Calculated mean nearest-neighbour distance and maximum atomic spin moment of films with (0001) faces

The following table gathers calculated values of the mean nearest-neighbour distance and maximum atomic spin moment for 14 films with (0001) faces. All of them come from PBEsol calculations carried out in VASP.

| crystal | crystal structure | film | mean nearest-neighbour distance (Å) | max. spin moment of an atom (μB) |
|---|---|---|---|---|
| Ti6SnPb(0001) | – | 10 Å, Sn at the surface | 2.7819 | 0.427 |
| Ti6AlPb(0001) | – | 10 Å, Al at the surface | 2.7469 | 0.466 |
| Ni(0001) | – | 12 Å, Ni at the surface | 2.4346 | 0.665 |
| La3Ce2(0001) | – | 15 Å, Ce at the surface | 3.4789 | 0.772 |
| VSi2(0001) | P6_422 | 10.6 Å | 2.4657 | 0.992 |
| TaCo3(0001) | R-3m | 16.4 Å | 2.4590 | 1.003 |
| CoCu(0001) | – | 8 Å, Cu at the surface | 2.4128 | 1.569 |
| Fe3Mo(0001) | P6_3/mmc | 6.1 Å | 2.4731 | 1.704 |
| Co3Rh2(0001) | – | 10 Å, Rh at the surface | 2.4408 | 1.716 |
| Co2Rh3(0001) | – | 11 Å, Co at the surface | 2.5313 | 1.908 |
| Pr(0001) | – | 8 Å, Pr at the surface | 3.1141 | 2.040 |
| FeCo2(0001) | – | 12 Å, Co at the surface | 2.4528 | 2.368 |
| CrWSn4(0001) | – | 10 Å, W at the surface | 2.7740 | 2.856 |
| Gd2O3(0001) | R-3c | 7.5 Å | 2.1824 | 6.778 |

Of the crystals in the table, Gd2O3(0001) has the largest maximum atomic spin moment, at 6.778 μB, and Ti6SnPb(0001) the smallest, at 0.427 μB. In this table, the maximum atomic spin moment and the mean nearest-neighbour distance show no clear relation to each other.